Computed density, effective electron mass and volume per atom for crystals that contain bismuth

The density, effective electron mass and volume per atom of 9 crystals that contain bismuth are listed in the table below. All values were calculated with PBEsol in CP2K 2026.2.

```
crystal                 density (g/cm³)  electron mass (mₑ)  volume per atom (Å³)
Ga2InBiO6 (R3)                    7.594                0.56                12.228
V2BiSbO8 (P422)                   6.215                0.81                12.483
BiSbP2O10 (P-1)                   4.849                1.23                13.519
BiSbAsPO10 (P1)                   5.043                0.85                14.034
BiSbAs2O10 (P-1)                  5.213                0.61                14.574
Cs3RbAg2Bi2F12 (P-4m2)            5.460                0.70                20.465
K2CuBiCl6 (Fm-3m)                 3.393                0.38                27.570
Ca6BiPCl6 (P4/mmm)                2.912                0.42                28.233
Cs3Bi2Br9 (P-3m1)                 4.695                0.35                38.797
```

Values of the density range from 2.912 g/cm³ for Ca6BiPCl6 to 7.594 g/cm³ for Ga2InBiO6. In most cases, the volume per atom is smaller where the density is higher. The tendency does not hold for Cs3RbAg2Bi2F12 and BiSbP2O10. With a density of 5.460 g/cm³, Cs3RbAg2Bi2F12 exceeds BiSbP2O10 (4.849 g/cm³), but its volume per atom, 20.465 Å³, is larger than that of BiSbP2O10, 13.519 Å³. That Cs3RbAg2Bi2F12 is denser than BiSbP2O10 despite its larger volume per atom follows from the mean atomic mass: 67 u for Cs3RbAg2Bi2F12, compared with 39 u for BiSbP2O10. A mean density of 5.783 g/cm³ is obtained for the 5 crystals that contain oxygen, and one of 4.115 g/cm³ for the rest.